# Table of crystals of space group Fm-3m with formation energy, maximum zone-centre phonon frequency without LO shift, density and minimum direct gap

Below are formation energy, maximum zone-centre phonon frequency without LO shift, density and minimum direct gap for 12 crystals of space group Fm-3m. All numbers come from our own PBEsol calculations in the unnamed code.

```json
[
  {"crystal": "Cs2SeBr6", "formation energy (eV/atom)": -1.1402, "max. phonon at Γ, no LO shift (cm⁻¹)": 217.51, "density (g/cm³)": 4.499, "minimum direct gap (eV)": 2.05},
  {"crystal": "Ag2SeBr6", "formation energy (eV/atom)": -0.0778, "max. phonon at Γ, no LO shift (cm⁻¹)": 235.25, "density (g/cm³)": 5.319, "minimum direct gap (eV)": 0.81},
  {"crystal": "PbF3", "formation energy (eV/atom)": -2.0909, "max. phonon at Γ, no LO shift (cm⁻¹)": 473.68, "density (g/cm³)": 4.851, "minimum direct gap (eV)": 2.40},
  {"crystal": "K2NaAlF6", "formation energy (eV/atom)": -3.2013, "max. phonon at Γ, no LO shift (cm⁻¹)": 574.12, "density (g/cm³)": 3.003, "minimum direct gap (eV)": 7.03},
  {"crystal": "SiF3", "formation energy (eV/atom)": -2.6091, "max. phonon at Γ, no LO shift (cm⁻¹)": 650.80, "density (g/cm³)": 2.421, "minimum direct gap (eV)": 4.41},
  {"crystal": "Ba2TiPbO6", "formation energy (eV/atom)": -2.4931, "max. phonon at Γ, no LO shift (cm⁻¹)": 730.85, "density (g/cm³)": 7.451, "minimum direct gap (eV)": 1.67},
  {"crystal": "Ba2TaBiO6", "formation energy (eV/atom)": -2.5944, "max. phonon at Γ, no LO shift (cm⁻¹)": 803.83, "density (g/cm³)": 8.025, "minimum direct gap (eV)": 2.51},
  {"crystal": "Ba2TaInO6", "formation energy (eV/atom)": -2.7725, "max. phonon at Γ, no LO shift (cm⁻¹)": 812.33, "density (g/cm³)": 7.825, "minimum direct gap (eV)": 4.36},
  {"crystal": "Sr2TiGeO6", "formation energy (eV/atom)": -2.8236, "max. phonon at Γ, no LO shift (cm⁻¹)": 814.23, "density (g/cm³)": 5.726, "minimum direct gap (eV)": 2.83},
  {"crystal": "SrCaSn2O6", "formation energy (eV/atom)": -2.2137, "max. phonon at Γ, no LO shift (cm⁻¹)": 832.66, "density (g/cm³)": 5.809, "minimum direct gap (eV)": 1.54},
  {"crystal": "Sr2NbAlO6", "formation energy (eV/atom)": -3.1042, "max. phonon at Γ, no LO shift (cm⁻¹)": 839.03, "density (g/cm³)": 5.549, "minimum direct gap (eV)": 3.05},
  {"crystal": "Sr2TaAlO6", "formation energy (eV/atom)": -3.1711, "max. phonon at Γ, no LO shift (cm⁻¹)": 857.78, "density (g/cm³)": 6.787, "minimum direct gap (eV)": 3.65}
]
```

We see a general tendency for a larger minimum direct gap to go with a lower formation energy. SiF3 and Sr2NbAlO6 do not fit the tendency. With the larger minimum direct gap (4.41 eV against 3.05 eV), SiF3 still has the higher formation energy (-2.6091 eV/atom against -3.1042 eV/atom).

For the 3 entries that contain aluminium, the mean formation energy comes to -3.1589 eV/atom. The other entries give -2.0906 eV/atom. Ag2SeBr6 has the highest formation energy in the table, at -0.0778 eV/atom, and K2NaAlF6 the lowest, at -3.2013 eV/atom.